The following table gives the calculated mean nearest-neighbour distance and formation energy for each of 14 crystals of space group P6/mmm. All values were obtained with r2SCAN in VASP.

| crystal | mean nearest-neighbour distance (Å) | formation energy (eV/atom) |
|---|---|---|
| LiHgC12 | 1.6559 | −0.093 |
| MgCo6Si6 | 2.3365 | −0.361 |
| MgCo6Ge6 | 2.4179 | −0.118 |
| La2O3 | 2.4570 | −3.496 |
| LuCo5 | 2.4766 | −0.125 |
| MoP2 | 2.4817 | 0.586 |
| Ta4Cu3 | 2.5695 | 0.036 |
| NaAlPt3 | 2.6040 | −0.660 |
| Ca2PtGe3 | 2.6525 | −0.027 |
| LaRu2 | 2.7038 | −0.030 |
| Sr2PtGe3 | 2.7101 | 0.031 |
| Ba2PtGe3 | 2.7563 | 0.006 |
| LaYGe4 | 2.7732 | −0.632 |
| Na2Tl | 3.1380 | −0.097 |

In this table, the formation energy and the mean nearest-neighbour distance show no clear relation to each other. The mean formation energy is −1.386 eV/atom among the 3 crystals that contain lanthanum and −0.075 eV/atom among the rest. The series Ca2PtGe3 −0.027 eV/atom, Sr2PtGe3 0.031 eV/atom, Ba2PtGe3 0.006 eV/atom differs only in one element, taken from successive rows of the same group. Along it, the formation energy does not vary monotonically.